## Point defects in crystals that contain oxygen: distance to the site's neighbours, maximum atomic spin moment and maximum gap near the Fermi level

We calculated the distance to the site's neighbours, maximum atomic spin moment and maximum gap near the Fermi level of 18 point defects in crystals that contain oxygen. The method was PBEsol, and the program was the unnamed code.

| crystal | crystal structure | defect | mean distance to neighbours (Å) | max. spin moment of an atom (μB) | max. gap near the Fermi level (eV) |
|---|---|---|---|---|---|
| Y2Si2O7 | P2_1/m | Ga-doped, cell of 44 atoms | 1.8303 | 0.1 | 4.968 |
| Zr3TiO8 | P-43m | 12.5% N | 1.8891 | 0.5 | 2.705 |
| HfSn3O8 | C222 | V-doped, cell of 48 atoms | 1.9557 | 0.7 | 2.195 |
| Si2CO6 | C2 | 12.5% Sb | 1.9960 | 0.2 | 3.706 |
| MgSiO3 | C2/c | 25% Sb | 2.0118 | 0.2 | 2.292 |
| ScAl2InO6 | R3 | Ti-doped, cell of 40 atoms | 2.0120 | 0.5 | 3.395 |
| AlInO3 | R32 | N-doped, cell of 40 atoms | 2.0499 | 0.5 | 1.482 |
| In2O3 | R-3c | Cu-doped, cell of 30 atoms | 2.0556 | 0.9 | 0.615 |
| ScVO4 | I4_1/a | Pb-doped, cell of 24 atoms | 2.0621 | 0.1 | 2.197 |
| Sc2AlGaO6 | R3 | Zn-doped, cell of 40 atoms | 2.0785 | 0.1 | 4.109 |
| Al2O3 | R-3c | Ag-doped, cell of 70 atoms | 2.1064 | 0.7 | 3.982 |
| SiO2 | I-42d | 25% Bi | 2.1221 | 0.3 | 3.829 |
| InGaZnO4 | R3m | Cd-doped, cell of 28 atoms | 2.1294 | 0.2 | 0.941 |
| Sr2GeO4 | Ama2 | Y-doped, cell of 28 atoms | 2.1976 | 0.2 | 2.136 |
| Lu2NbVO8 | I-4 | Zr-doped, cell of 24 atoms | 2.2148 | 0.3 | 2.574 |
| Li3BiO4 | P2/c | 4.17% F | 2.2314 | 0.2 | 1.041 |
| ThHf2O6 | P-31m | 16.7% N | 2.2389 | 0.6 | 3.075 |
| La2O3 | C2/m | 25% Ba, −4.5% biaxial strain in the (11-20) plane | 2.6419 | 0.3 | 3.429 |

Of all crystals listed, La2O3 with 25% Ba has the largest distance to the site's neighbours (2.6419 Å). Ga-doped Y2Si2O7 has the smallest distance to the site's neighbours (1.8303 Å). Knowing the maximum gap near the Fermi level of a crystal in this table does not help predict its distance to the site's neighbours. The maximum gap near the Fermi level of Ti-doped ScAl2InO6 (3.395 eV) is close to that of La2O3 with 25% Ba (3.429 eV). The distance to the site's neighbours, however, is 2.0120 Å for Ti-doped ScAl2InO6 and 2.6419 Å for La2O3 with 25% Ba.